Below are 9 crystals that contain germanium. Their band gaps come from calculations with HSE06@PBE in GPAW 26.7.0. Before these calculations, the structures had been relaxed with a different method, PBEsol. The column with the mean atomic mass needs no calculation. The formula is enough to find it.

| crystal | structure | mean atomic mass (u) | band gap (eV) |
|---|---|---|---|
| Si3GeO8 | P3 | 24 | 6.636 |
| Al2SiGeO7 | Cm | 24 | 5.590 |
| SiGeN2O | Cm | 29 | 5.146 |
| HfSi2Ge4SnO16 | C2/m | 37 | 4.022 |
| SiGeSn2O8 | P-4m2 | 39 | 4.404 |
| GeSn3O8 | Pmmm | 46 | 2.535 |
| GeTe2O6 | P2_1/c | 47 | 5.122 |
| SiGe | C2/c | 50 | 1.048 |
| Sr3GeSe | P3m1 | 83 | 0.971 |

There is a trend in the table. Crystals with a larger band gap tend to have a lower mean atomic mass. The trend does not hold for GeTe2O6 and HfSi2Ge4SnO16. GeTe2O6 has a band gap of 5.122 eV and HfSi2Ge4SnO16 one of 4.022 eV. Still, the mean atomic mass of GeTe2O6 is higher: 47 u against 37 u. Of all the crystals, Si3GeO8 has the largest band gap (6.636 eV). Sr3GeSe has the smallest band gap (0.971 eV).